# Density of states near the Fermi level and work function of films with (0001) faces from calculation

We calculate the density of states near the Fermi level and work function of 6 films with (0001) faces with r2SCAN+D3(BJ), using GPAW 26.7.0, and collect the results in the table below. The structures come from an earlier relaxation with PBE, not with the method used here.

| crystal | crystal structure | film | DOS within 0.2 eV of the Fermi level (states/eV per atom) | work function (eV) |
|---|---|---|---|---|
| Sn(0001) | P6_3/mmc | 15.4 Å, H-capped | 0.0 | 4.599 |
| LiMg2(0001) | P6_3/mmc | 22.7 Å | 0.4 | 3.922 |
| Rb(0001) | – | 8 Å, Rb at the surface | 0.7 | 2.287 |
| K(0001) | – | 8 Å, K at the surface | 0.7 | 2.467 |
| Na(0001) | – | 8 Å, Na at the surface | 0.8 | 2.678 |
| Cs(0001) | – | 8 Å, Cs at the surface | 1.2 | 2.097 |

The density of states near the Fermi level and the work function mostly move in opposite directions: where the density of states near the Fermi level is higher, the work function is usually smaller. Na(0001) and Rb(0001) go against the tendency. The density of states near the Fermi level of Na(0001) is higher (0.8 states/eV per atom, compared with 0.7 states/eV per atom), and still its work function is larger: 2.678 eV compared with 2.287 eV. Of all entries, Cs(0001) shows the highest density of states near the Fermi level (1.2 states/eV per atom) and Sn(0001) the lowest (0.0 states/eV per atom).